Below are 17 lithium interstitials. The columns give their defect formation energy and maximum shift of a host atom. These values come from MACE-MPA-0 calculations in MACE.

| crystal | crystal structure | defect | defect formation energy (eV) | max. shift of a host atom (Å) |
|---|---|---|---|---|
| HfSn3O8 | P2/m | Li interstitial, cell of 25 atoms | -1.40 | 0.2 |
| PbS | rock salt | Li interstitial, cell of 33 atoms | -0.68 | 0.3 |
| Al2AsP | P3m1 | Li interstitial, cell of 37 atoms | -0.45 | 0.1 |
| InGaZnO4 | R3m | Li interstitial, cell of 29 atoms | -0.36 | 0.1 |
| GaIn2Sb3 | P3m1 | Li interstitial, cell of 25 atoms | -0.29 | 0.1 |
| Si3Sn | P-4m2 | Li interstitial, +1.6% biaxial strain in the (001) plane, cell of 33 atoms | -0.26 | 0.1 |
| SiGe | Cm | Li interstitial, cell of 33 atoms | 0.00 | 0.1 |
| LaGdO3 | P3m1 | Li interstitial, +1% biaxial strain in the (0001) plane, cell of 31 atoms | 0.06 | 0.4 |
| Na2LiRh3O6 | C2/m | Li interstitial, cell of 37 atoms | 0.16 | 1.1 |
| Ba3AlAs3 | Cmce | Li interstitial, cell of 29 atoms | 0.19 | 0.3 |
| BaTiO3 | P4mm | Li interstitial, cell of 31 atoms | 0.20 | 0.4 |
| SrMg2FeH8 | P-3m1 | Li interstitial, cell of 37 atoms | 0.27 | 0.2 |
| BP | Imm2 | Li interstitial, −1.2% biaxial strain in the (110) plane, cell of 33 atoms | 0.30 | 0.0 |
| Si | diamond | Li interstitial, cell of 33 atoms | 0.32 | 0.1 |
| K2S | antifluorite | Li interstitial, cell of 25 atoms | 0.65 | 2.4 |
| Al2Ga2PN3 | P3m1 | Li interstitial, cell of 33 atoms | 1.01 | 0.1 |
| Si3N4 | I-43d | Li interstitial, cell of 29 atoms | 1.97 | 0.2 |

Knowing the maximum shift of a host atom does not help to predict the defect formation energy for these crystals. The defect formation energy ranges from -1.40 eV to 1.97 eV. The low end is the Li interstitial in HfSn3O8. The high end is the Li interstitial in Si3N4.

We treat neutral defects only. Atoms are exchanged with the pure elements in the energies given.